Calculated density and volume per atom of crystals that contain oxygen

Listed here are 14 crystals that contain oxygen together with their density and volume per atom, as calculated in VASP 6.6.1 at the PBE+D3 level.

| crystal | density (g/cm³) | volume per atom (Å³) |
|---|---|---|
| Na3IO (Pm-3m) | 3.43 | 20.540 |
| BaSnO2 (P4mm) | 6.38 | 18.747 |
| KNa2AgO2 (I4mm) | 3.39 | 18.376 |
| Ba2SnPbO6 (P4/mmm) | 7.48 | 15.460 |
| BaSnO3 (cubic perovskite) | 7.03 | 14.373 |
| BaLa2Cu2O6 (I4/mmm) | 6.82 | 14.126 |
| SnO2 (I4_1/amd) | 5.94 | 14.041 |
| SbO2 (rutile) | 6.18 | 13.781 |
| SrLa2Cu2O6 (I4/mmm) | 6.64 | 13.389 |
| GaInCu2O4 (P-3m1) | 6.18 | 12.620 |
| SnO2 (rutile) | 6.69 | 12.463 |
| MgZn2O3 (P3m1) | 4.63 | 12.143 |
| KBe2BO3F2 (R-3c) | 2.36 | 12.046 |
| Mg3ZnO4 (Cmmm) | 4.43 | 9.486 |

- In this table there is no clear relation between the volume per atom and the density.
- To obtain the density, divide the mean atomic mass by the volume per atom. If these are in u and Å³, multiply by 1.6605 to express it in g/cm³.
- With nearly identical volume per atom (12.143 Å³ for MgZn2O3, 12.046 Å³ for KBe2BO3F2), the two crystals still show a clear difference in density: 4.63 g/cm³ and 2.36 g/cm³ respectively.